Crystals that contain indium: calculated formation energy, maximum zone-centre phonon frequency without LO shift and mean nearest-neighbour distance

For 10 crystals that contain indium, the table lists the formation energy, maximum zone-centre phonon frequency without LO shift and mean nearest-neighbour distance as computed with PET-OMat-S. I ran all calculations in UPET.

```
crystal,structure,formation energy (eV/atom),"max. phonon at Γ, no LO shift (cm⁻¹)",mean nearest-neighbour distance (Å)
In2Pb,antifluorite,0.0858,79,3.219
In2Ag3Sn2,C2/m,0.0246,142,2.969
La3InN,Pm-3m,-0.9132,286,2.784
Ga2InSb3,Imm2,-0.1230,201,2.719
InNi2BiSb2,R3m,-0.0762,172,2.703
Sr3Zr3In2C2,P-4m2,-0.0585,539,2.602
ScInTeS2,Imm2,-0.9308,354,2.542
LiInS2,I-42d,-0.9582,357,2.465
YSc2InN4,Cm,-1.3260,579,2.278
GaInCo6N2,P4/mmm,-0.1260,651,2.046
```

In general, the mean nearest-neighbour distance is larger where the formation energy is higher, although the trend is not strict. Compare Sr3Zr3In2C2 and La3InN. The formation energy of Sr3Zr3In2C2 is higher (−0.0585 eV/atom against −0.9132 eV/atom), but its mean nearest-neighbour distance is smaller (2.602 Å against 2.784 Å), contrary to the tendency. The 3 crystals that contain nitrogen have a mean formation energy of −0.7884 eV/atom, against −0.2909 eV/atom for the rest. The calculations say nothing about whether each of these crystals can be produced, and some have so far only been described on paper.